The table lists the Fermi velocity and density of states near the Fermi level of 9 crystals of space group I4/mmm, calculated with AM05 in SIESTA. Structures: relaxed with PBEsol before the calculations reported here. The mean atomic mass is not a calculated result. It follows from the formula.

```
crystal  mean Fermi velocity (×10⁵ m/s)  mean atomic mass (u)  DOS within 0.2 eV of the Fermi level (states/eV per atom)
Al                                 14.6                    27                                                       0.40
RuSi2                               4.8                    52                                                       0.63
Ti2Pd                               4.2                    67                                                       0.62
FeCo2Ni                             3.0                    58                                                       1.00
Co2Ni                               3.0                    59                                                       1.12
Co2NiPt                             3.0                    93                                                       1.14
Co2NiCu                             2.6                    60                                                       1.18
Co2NiAg                             2.5                    71                                                       1.33
TiAu2                               1.6                   147                                                       0.72
```

Crystals with a higher mean atomic mass mostly have a lower Fermi velocity. Ti2Pd breaks this tendency: its mean atomic mass is higher than that of FeCo2Ni (67 u against 58 u), yet its Fermi velocity is higher (4.2 ×10⁵ m/s against 3.0 ×10⁵ m/s). Al has the highest Fermi velocity in the table, 14.6 ×10⁵ m/s. TiAu2 has the lowest Fermi velocity, 1.6 ×10⁵ m/s. The mean Fermi velocity is 2.8 ×10⁵ m/s among the 5 crystals that contain nickel and 6.3 ×10⁵ m/s among the rest.